### Films with (11-20) faces that contain tin: work function, mean nearest-neighbour distance, surface energy and density of states near the Fermi level

For 12 films with (11-20) faces that contain tin, the work function, mean nearest-neighbour distance, surface energy and density of states near the Fermi level were calculated with PBE using the unnamed plane-wave code, and the results are collected in the table below.

| crystal | crystal structure | film | work function (eV) | mean nearest-neighbour distance (Å) | surface energy (J/m²) | DOS within 0.2 eV of the Fermi level (states/eV per atom) |
|---|---|---|---|---|---|---|
| TaSi2SnC2(11-20) | P3m1 | 7.8 Å | 4.405 | 2.03 | 1.48 | 0.337 |
| SnGeSiC(11-20) | R3m | 5.7 Å | 4.769 | 2.06 | 1.07 | 0.478 |
| Si3Ge2SnC2(11-20) | P3m1 | 5.5 Å | 4.714 | 2.03 | 0.85 | 0.456 |
| AuPdSn2(11-20) | P-3m1 | 8.5 Å | 4.409 | 2.75 | 0.78 | 0.641 |
| Ni3CuSn2(11-20) | P-6m2 | 8.6 Å | 4.445 | 2.53 | 0.76 | 0.610 |
| Si4Ge2SnC3(11-20) | R3m | 5.3 Å | 4.470 | 2.02 | 0.75 | 0.226 |
| CuAuSn2(11-20) | P-6m2 | 6.5 Å | 4.210 | 2.63 | 0.71 | 0.455 |
| CuAuSnBi(11-20) | P3m1 | 6.7 Å | 4.395 | 2.71 | 0.56 | 0.521 |
| GeSn4C3(11-20) | P3m1 | 5.6 Å | 4.436 | 2.10 | 0.55 | 0.470 |
| Si3SnC2(11-20) | P3m1 | 3.5 Å | 4.357 | 1.92 | 0.54 | 0.414 |
| Ge2SnPb3C2(11-20) | P3m1 | 10.3 Å | 4.269 | 2.44 | 0.44 | 0.309 |
| Mg2Sn2As3(11-20) | R3m | 10.1 Å | 4.182 | 2.66 | 0.34 | 0.157 |

Taken as a whole, the table suggests that a larger work function usually accompanies a higher surface energy. TaSi2SnC2(11-20) and Si4Ge2SnC3(11-20) illustrate an exception: the surface energy of TaSi2SnC2(11-20) (1.48 J/m²) is higher than that of Si4Ge2SnC3(11-20) (0.75 J/m²), but the work function of TaSi2SnC2(11-20) (4.405 eV) is smaller than that of Si4Ge2SnC3(11-20) (4.470 eV). Another exception is found in CuAuSn2(11-20) and GeSn4C3(11-20). Although CuAuSn2(11-20) has the higher surface energy, at 0.71 J/m² compared with 0.55 J/m², its work function is smaller, being 4.210 eV against 4.436 eV for GeSn4C3(11-20). The work function ranges from 4.182 eV for Mg2Sn2As3(11-20) up to 4.769 eV for SnGeSiC(11-20). Averaged over the 5 crystals that contain silicon, the work function is 4.543 eV. For the remaining crystals the average is 4.335 eV.